Computed density, mean nearest-neighbour distance and lattice parameter c for crystals of space group P4/mmm that contain sulfur

The table below lists the density, mean nearest-neighbour distance and lattice parameter c of 7 crystals of space group P4/mmm that contain sulfur, all calculated with r2SCAN+SOC in the unnamed plane-wave code.

| crystal | density (g/cm³) | mean nearest-neighbour distance (Å) | c (Å) |
|---|---|---|---|
| TiSF2 | 2.8 | 2.0366 | 4.63 |
| HfSF2 | 5.0 | 2.1537 | 4.83 |
| SnSF2 | 3.8 | 2.1549 | 4.75 |
| ZrSF2 | 3.2 | 2.1751 | 4.88 |
| HgGeTeS | 7.4 | 2.8542 | 5.99 |
| CdHgTeS | 8.0 | 2.8721 | 5.95 |
| HgPbTeS | 8.5 | 2.9363 | 6.45 |

The table spans lattice parameter c values from 4.63 Å for TiSF2 up to 6.45 Å for HgPbTeS. There is a general tendency for the lattice parameter c to be larger in crystals whose mean nearest-neighbour distance is larger. Exceptions exist. For SnSF2, the mean nearest-neighbour distance is 2.1549 Å and the lattice parameter c 4.75 Å, for HfSF2 they are 2.1537 Å and 4.83 Å, so the mean nearest-neighbour distance of SnSF2 is larger while its lattice parameter c is smaller.